Below you will find 8 crystals that contain hafnium, each with its volume per atom and formation energy. These numbers were calculated, not measured: the method is SOGGA11, and the program is VASP.

| crystal | volume per atom (Å³) | formation energy (eV/atom) |
|---|---|---|
| HfWSiC (R3m) | 14.7 | -0.46 |
| HfN (rock salt) | 11.6 | -1.86 |
| Hf3As4 (C2/m) | 23.0 | -1.06 |
| Hf3N4 (C2/m) | 13.2 | -1.71 |
| Hf3SnO8 (P2) | 12.4 | -2.74 |
| Hf3SnS8 (P2) | 22.6 | -1.09 |
| HfN (NiAs type) | 11.6 | -1.81 |
| Hf3P4 (C2/m) | 21.1 | -1.24 |

As a general tendency, the formation energy is higher where the volume per atom is larger. Hf3SnS8 and HfWSiC go against this. With 22.6 Å³, Hf3SnS8 has the larger volume per atom (for HfWSiC it is 14.7 Å³), but the formation energy of Hf3SnS8, -1.09 eV/atom, is lower than that of HfWSiC, -0.46 eV/atom. The formation energy runs from -2.74 eV/atom for Hf3SnO8 up to -0.46 eV/atom for HfWSiC.